Minimum direct gap and ionisation energy of films that contain nitrogen

The table lists minimum direct gap and ionisation energy for 17 films that contain nitrogen, all computed with HSE06@PBE in GPAW. The crystal structures used here were relaxed with r2SCAN first.

```
crystal         crystal structure    film  minimum direct gap (eV)  ionisation energy (eV)
CaLiN(010)                   Pnma   7.3 Å                      1.8                   3.780
SrZn2N2(11-20)              P-3m1   3.6 Å                      1.4                   3.895
AlGa2N3(100)               Cmc2_1   4.7 Å                      2.7                   6.364
Hf2N2O(101)                I4/mmm   3.7 Å                      4.6                   5.955
GeSnN2(010)                  Ima2  11.5 Å                      1.7                   4.684
MgCd2C3N6(010)               C2/m  15.5 Å                      3.5                   5.675
BN(110)               zinc blende  15.3 Å                      4.6                   7.583
AlN(110)              zinc blende   7.8 Å                      4.0                   6.359
ZrBN2Cl(100)                I-4m2   5.9 Å                      3.5                   6.827
NaCNO(11-20)                  R3m   3.5 Å                      6.3                   7.629
Al2PN(010)                     Cm  15.6 Å                      3.4                   6.013
Ga5P4N(100)                  Imm2   7.4 Å                      2.4                   6.059
Al2GaN3(11-20)              P-3m1   8.7 Å                      1.7                   5.524
Si3N4(0001)                P6_3/m   7.3 Å                      3.4                   6.632
GaAlN2(100)                Pca2_1   5.4 Å                      3.6                   6.488
GaB2N3(100)                  Imm2   5.4 Å                      4.0                   6.728
Si2SnN4(010)               P2_1/m   6.1 Å                      1.8                   6.702
```

A higher ionisation energy usually goes with a larger minimum direct gap. Compare Si2SnN4(010) and Hf2N2O(101): the ionisation energy of Si2SnN4(010) is higher (6.702 eV against 5.955 eV), while its minimum direct gap is smaller (1.8 eV against 4.6 eV). Hf2N2O(101) and Ga5P4N(100) have nearly the same ionisation energy (5.955 eV, 6.059 eV) but clearly different minimum direct gap: 4.6 eV vs 2.4 eV. NaCNO(11-20) has the largest minimum direct gap (6.3 eV), SrZn2N2(11-20) the smallest (1.4 eV).